**Table of surface energy and work function for films that contain silicon**

All values in the table were calculated with r2SCAN+D3(BJ)-ATM using the unnamed code. They cover the surface energy and work function of 8 films that contain silicon.

```json
[
  {"crystal": "ThGaSi(100)", "crystal structure": "I-4m2", "film": "4.2 Å", "surface energy (J/m²)": 1.41, "work function (eV)": 3.64},
  {"crystal": "NbSiAs(100)", "crystal structure": "P4/nmm", "film": "6.9 Å", "surface energy (J/m²)": 2.24, "work function (eV)": 4.46},
  {"crystal": "HfTiSi3Ge(100)", "crystal structure": "C2", "film": "8.6 Å", "surface energy (J/m²)": 1.88, "work function (eV)": 4.12},
  {"crystal": "Ti3MoSi2C6(100)", "crystal structure": "C2", "film": "14.5 Å", "surface energy (J/m²)": 1.71, "work function (eV)": 3.84},
  {"crystal": "TiWSi2Ge2(110)", "crystal structure": "F222", "film": "8.2 Å", "surface energy (J/m²)": 2.20, "work function (eV)": 4.24},
  {"crystal": "RuSi(001)", "crystal structure": "P2_13", "film": "7.1 Å", "surface energy (J/m²)": 2.58, "work function (eV)": 4.64},
  {"crystal": "WSiGe(110)", "crystal structure": "I4mm", "film": "7.0 Å", "surface energy (J/m²)": 2.36, "work function (eV)": 4.34},
  {"crystal": "ThCu2Si2(100)", "crystal structure": "I4/mmm", "film": "6.1 Å", "surface energy (J/m²)": 1.94, "work function (eV)": 4.22}
]
```

RuSi(001) marks the upper end of the surface energy range with 2.58 J/m², and ThGaSi(100) the lower end with 1.41 J/m². Crystals with a higher surface energy tend to have a larger work function as well. The trend does not hold for WSiGe(110) compared with NbSiAs(100). With a surface energy of 2.36 J/m² against 2.24 J/m², WSiGe(110) still has the smaller work function, 4.34 eV against 4.46 eV.